Table: band gaps of crystals that contain tin

Calculations with WC in SIESTA 5.4.2 gave the band gaps listed here. The table holds 7 crystals that contain tin. Before these calculations, the structures had been relaxed with r2SCAN. The mean atomic mass does not depend on the method. It follows from the formula.

```
crystal              band gap (eV)  mean atomic mass (u)
Cu3Sn (Pmmn)                   0.0                    77
Si14GeSn (P-42m)               0.2                    37
ZnSnAsP (Cc)                   0.4                    72
Hf3SnO8 (C2/m)                 2.5                    65
CdAg2SnSe2S2 (Aem2)            0.0                    84
WSnTe4 (P2/m)                  0.0                   135
SiGeSn2O8 (P2)                 1.9                    39
```

As a rule, a higher mean atomic mass comes with a smaller band gap. The rule is not strict. Hf3SnO8 and Si14GeSn are one exception. The mean atomic mass of Hf3SnO8 is higher (65 u against 37 u). But its band gap is larger (2.5 eV against 0.2 eV).

These calculations do not show whether all of these crystals can be made. Some exist only on paper.